The table below lists the Poisson's ratio, density, longitudinal speed of sound and elastic constant C44 of 7 crystals that contain scandium. All values were calculated with PBEsol in VASP.

```
crystal            Poisson's ratio  density (g/cm³)  longitudinal speed of sound (km/s)  C44 (GPa)
ScTi3N4 (Pm-3m)             0.2129             5.23                               10.13     168.57
Sc5InN6 (P4/mmm)            0.2118             5.12                                8.86     150.31
Sc3TlN (Pm-3m)              0.1986             6.79                                5.86      86.13
ScGaIn2O6 (R3)              0.3279             6.25                                6.62      67.76
ScSbO4 (I4_1/amd)           0.3895             4.92                                6.33      56.67
YScIn2N4 (P3m1)             0.3568             5.61                                5.47      52.33
ScCdSbS (R3m)               0.4133             4.41                                3.56       5.49
```

As a rule, where the density is higher, the Poisson's ratio is lower. ScGaIn2O6 and Sc5InN6 go against this tendency: ScGaIn2O6 has the higher density (6.25 g/cm³ against 5.12 g/cm³), yet its Poisson's ratio is higher, 0.3279 against 0.2118. The highest density in this set belongs to Sc3TlN (6.79 g/cm³) and the lowest to ScCdSbS (4.41 g/cm³).